# Mean nearest-neighbour distance and surface energy for films that contain platinum: calculated values

The table below gives the mean nearest-neighbour distance and surface energy of 10 films that contain platinum, as calculated with PET-OMat-S in UPET.

```
crystal,crystal structure,film,mean nearest-neighbour distance (Å),surface energy (J/m²)
Co2PtSi6(001),Immm,17.1 Å,2.32,1.63
PdPtSn8(100),C222,9.8 Å,2.73,0.62
AuPt(101),P4/mmm,3.7 Å,2.73,1.25
TiPtSi2(010),Pmn2_1,5.5 Å,2.51,1.54
CoNiPt(010),Imm2,7.2 Å,2.51,2.27
Al3CoNiPt(110),P4mm,8.1 Å,2.48,1.59
CoNiPt2Si2(11-20),R3m,5.7 Å,2.30,1.76
Pt2Si(100),I4/mmm,11.9 Å,2.46,1.45
Au5Pt(100),C2/m,14.2 Å,2.88,0.76
Al2Cu2Pt(001),C2/m,8.9 Å,2.49,1.51
```

A tendency can be seen for the surface energy to be lower where the mean nearest-neighbour distance is larger. An exception is seen with CoNiPt(010) and Pt2Si(100): CoNiPt(010) has the larger mean nearest-neighbour distance (2.51 Å against 2.46 Å), yet its surface energy (2.27 J/m²) is higher than that of Pt2Si(100) (1.45 J/m²).